Below are 11 crystals that contain antimony. For each, formation energy, density, density of states near the Fermi level and volume per atom were computed with PBE in VASP.

```
crystal            formation energy (eV/atom)  density (g/cm³)  DOS within 0.2 eV of the Fermi level (states/eV per atom)  volume per atom (Å³)
Au5Sb (R32)                              0.03           15.940                                                        0.3                19.213
InCoAu2Sb (P3m1)                         0.16           10.650                                                        1.0                21.499
Mg3GaAu3Sb (R3m)                        −0.31            8.534                                                        0.3                20.803
BiSbO4 (P-4m2)                          −1.06            8.215                                                        0.3                13.299
InCu2Sb (P-6m2)                         −0.02            7.784                                                        0.3                19.394
La2Tl2Sb2O (Imm2)                       −1.13            7.697                                                        0.3                29.160
GaInSb2 (C2/m)                           0.02            6.803                                                        0.4                26.122
LaInSb (I4_1md)                         −0.60            6.579                                                        0.4                31.590
BaTiSb2 (I4/mmm)                        −0.63            5.689                                                        0.9                31.281
CsBaSb4 (Pm)                            −0.51            5.096                                                        0.3                41.130
LaAl2GaSb4 (Cm)                         −0.26            4.987                                                        0.1                31.202
```

The density ranges from 4.987 g/cm³ for LaAl2GaSb4 to 15.940 g/cm³ for Au5Sb. Where the density is higher, the volume per atom is mostly smaller. One exception is InCoAu2Sb. Its density is higher than that of BiSbO4, 10.650 g/cm³ against 8.215 g/cm³. Yet its volume per atom is larger, 21.499 Å³ against 13.299 Å³. InCoAu2Sb has more room per atom than BiSbO4 and is still denser. The heavier atoms of InCoAu2Sb account for this: a mean mass of 137.89 u against 65.79 u. These calculations do not show whether all of these crystals can be made. Some exist only on paper.